Using GPAW 26.7.0 and PBE+D3(BJ), the effective electron masses were calculated for 9 crystals of four elements. The results are tabulated below. Before these calculations, all structures were relaxed with PBEsol. The mean atomic mass given in the table is derived from the composition alone.

| crystal | electron mass (mₑ) | mean atomic mass (u) |
|---|---|---|
| AlGaIn2O6 (Cm) | 0.232 | 42.2 |
| Al2Ga3InP6 (P-4m2) | 0.344 | 47.0 |
| SiGeSn2N4 (Pmc2_1) | 0.280 | 49.3 |
| AlGaIn2S6 (Cm) | 0.461 | 51.9 |
| Zn6BeHgS8 (P3m1) | 0.220 | 53.6 |
| GaInCu2S4 (I-4) | 0.088 | 55.0 |
| AlGa2As2P (C2) | 0.097 | 57.9 |
| Ag6AsPS8 (Pm) | 0.176 | 63.1 |
| AlGaIn6P8 (Pm) | 0.115 | 64.6 |

A larger effective electron mass usually goes with a lower mean atomic mass in this table. A case that does not fit is the comparison of AlGaIn2S6 (effective electron mass 0.461 mₑ, mean atomic mass 51.9 u) with AlGaIn2O6 (effective electron mass 0.232 mₑ, mean atomic mass 42.2 u), where the larger effective electron mass is accompanied by a higher mean atomic mass. The effective electron mass is largest for AlGaIn2S6 and smallest for GaInCu2S4, with values of 0.461 mₑ and 0.088 mₑ respectively. Not every crystal considered here is necessarily one that can be made, and calculations of this kind do not settle the question. Some exist only on paper.